The table below lists 6 films with (100) faces with their ionisation energy, electron affinity and band gap. All values were calculated with PBEsol in VASP.

```
crystal         crystal structure                     film  ionisation energy (eV)  electron affinity (eV)  band gap (eV)
NbAlO4(100)                  P2_1                   14.6 Å                    7.52                   4.976          2.549
GaAlN2(100)                 P-4m2                   11.0 Å                    5.68                   3.702          1.977
BaCO3(100)                   C2/m                   10.1 Å                    5.26                   1.401          3.861
BaCu2PbO3(100)                  –  13 Å, Pb at the surface                    4.44                   3.534          0.909
Si5C(100)                   I-4m2          5.3 Å, H-capped                    4.10                   3.902          0.193
YCrO3(100)                   Pnma                    5.5 Å                    3.82                   3.390          0.432
```

Of all crystals here, Si5C(100) comes out with the smallest band gap, 0.193 eV. At the other end is BaCO3(100), with 3.861 eV. On the whole, a higher ionisation energy tends to come with a larger band gap. This does not hold for NbAlO4(100) and BaCO3(100). The ionisation energy of NbAlO4(100) is higher (7.52 eV against 5.26 eV), but its band gap of 2.549 eV is smaller than the 3.861 eV of BaCO3(100).